For 9 crystals that contain molybdenum, the minimum direct gaps listed here were calculated with HSE06@PBE, using GPAW 26.7.0. The structures used here had been relaxed beforehand with r2SCAN. The mean atomic mass is given by the chemical formula alone and was not calculated.

| crystal | structure | minimum direct gap (eV) | mean atomic mass (u) |
|---|---|---|---|
| BeMoO4 | F-43m | 6.04 | 28.16 |
| MgZnMo2O8 | P2 | 4.21 | 34.13 |
| WMoO6 | P2_1 | 3.06 | 46.97 |
| BaMoO4 | I4_1/a | 5.89 | 49.55 |
| Ba2CaMoO6 | Fm-3m | 3.99 | 50.67 |
| W3MoO12 | I4mm | 2.00 | 52.47 |
| HfMoN2O2 | C2/m | 2.35 | 55.74 |
| BaMoS4 | I4_1/a | 2.12 | 60.25 |
| Re2MoSe4 | P1 | 1.83 | 112.04 |

As a rule, the minimum direct gap tends to be smaller where the mean atomic mass is higher. For BaMoO4, the mean atomic mass of 49.55 u exceeds the 34.13 u of MgZnMo2O8, yet its minimum direct gap is larger, 5.89 eV against 4.21 eV, contrary to the trend. The minimum direct gap ranges from 1.83 eV for Re2MoSe4 to 6.04 eV for BeMoO4.